Table: lattice parameter a and density for crystals with the cubic Laves structure that contain platinum

Calculations with PBEsol, carried out in Quantum ESPRESSO, provide the lattice parameter a and density of the 6 crystals with the cubic Laves structure that contain platinum listed in the table below. The mean atomic mass is not a calculated result. It follows directly from the formula.

\begin{tabular}{lrrr}
\hline
crystal & mean atomic mass (u) & a (Å) & density (g/cm³) \\
\hline
LiPt2 & 132.37 & 7.339 & 13.3 \\
NaPt2 & 137.72 & 7.471 & 13.2 \\
CaPt2 & 143.41 & 7.599 & 13.0 \\
ScPt2 & 145.04 & 7.419 & 14.2 \\
BaPt2 & 175.83 & 7.904 & 14.2 \\
LaPt2 & 176.36 & 7.743 & 15.1 \\
\hline
\end{tabular}

In this set, BaPt2 has the largest lattice parameter a: 7.904 Å. LiPt2 lies at the other end, with 7.339 Å. Now compare lattice parameter a and mean atomic mass. Crystals with a larger lattice parameter a mostly have a higher mean atomic mass as well. This is a tendency, not a strict rule. Here is a case that breaks the rule. NaPt2 has a lattice parameter a of 7.471 Å, ScPt2 one of 7.419 Å. So the lattice parameter a is larger for NaPt2. Its mean atomic mass is 137.72 u, though, and that is lower than 145.04 u for ScPt2.